Calculated formation energy and mean nearest-neighbour distance for crystals of space group P-1

We calculated the formation energy and mean nearest-neighbour distance of 7 crystals of space group P-1 with rVV10, using VASP. The results are summarized in the table. Mean atomic masses are derived from the formulas and are not outputs of the calculations.

| crystal | mean atomic mass (u) | formation energy (eV/atom) | mean nearest-neighbour distance (Å) |
|---|---|---|---|
| PH2C8OF3 | 13.5 | -0.4331 | 1.324 |
| SiH22C16Br6N2F2 | 16.1 | -0.3629 | 1.317 |
| PH2SeC8F3 | 17.7 | -0.3007 | 1.366 |
| SnH22C16Br6N2F2 | 17.9 | -0.3750 | 1.337 |
| H2C7S6 | 18.6 | 0.1941 | 1.448 |
| CoCuH4O4 | 19.1 | -0.8926 | 1.190 |
| PTeH2C8F3 | 20.9 | -0.2669 | 1.380 |

Among these crystals, H2C7S6 has the largest mean nearest-neighbour distance (1.448 Å) and CoCuH4O4 the smallest (1.190 Å). As a rule, the formation energy is higher where the mean nearest-neighbour distance is larger, though the trend is not strict. Compare PH2C8OF3 with SiH22C16Br6N2F2: the mean nearest-neighbour distance is 1.324 Å for PH2C8OF3 and 1.317 Å for SiH22C16Br6N2F2, so PH2C8OF3 has the larger mean nearest-neighbour distance. Its formation energy, however, is lower, -0.4331 eV/atom against -0.3629 eV/atom.